Crystals of four elements: computed formation energy and maximum atomic spin moment

The table lists the formation energy and maximum atomic spin moment of 17 crystals of four elements, which we calculate with PBE+U in VASP 6.6.1.

| crystal | formation energy (eV/atom) | max. spin moment of an atom (μB) |
|---|---|---|
| SrVOF4 (Fdd2) | -3.436 | 1.1 |
| Li2Ti3NiO8 (R3) | -2.922 | 1.8 |
| Li2Ti7Cr2O19 (C2/m) | -3.074 | 2.2 |
| Ba3V2CoO9 (P-3m1) | -2.681 | 2.7 |
| NaLiCrF5 (P-1) | -3.127 | 2.9 |
| SrCrBO4 (Ccc2) | -2.730 | 3.0 |
| Ba3Co2Ge4O14 (C2) | -2.328 | 3.0 |
| K2Fe2Ag4O5 (P2_1/c) | -0.888 | 3.7 |
| BaMn4Cu3O12 (Im-3) | -1.666 | 3.8 |
| LuMn3B4O12 (R32) | -2.651 | 4.1 |
| FeNiBi2O8 (Imm2) | -1.259 | 4.2 |
| NaMn2Si3O9 (P-1) | -2.759 | 4.3 |
| VMn3Ni2O8 (C2/m) | -1.912 | 4.6 |
| V2MnCd2O8 (Cmce) | -2.061 | 4.6 |
| Na4Eu2SnP4 (Cc) | -0.628 | 6.7 |
| Gd3MnPb3Bi2 (P6_3/mcm) | -0.334 | 6.9 |
| Na3Gd3WSi4 (P3m1) | -0.102 | 7.0 |

Sorting by formation energy, we find that the maximum atomic spin moment mostly rises along with it. A comparison of Ba3Co2Ge4O14 and NaMn2Si3O9 runs against this tendency. Ba3Co2Ge4O14 has the higher formation energy of the two (-2.328 eV/atom against -2.759 eV/atom), while its maximum atomic spin moment (3.0 μB) is smaller than that of NaMn2Si3O9 (4.3 μB).

These calculations do not show whether all of these crystals can be made, and some of them exist only on paper.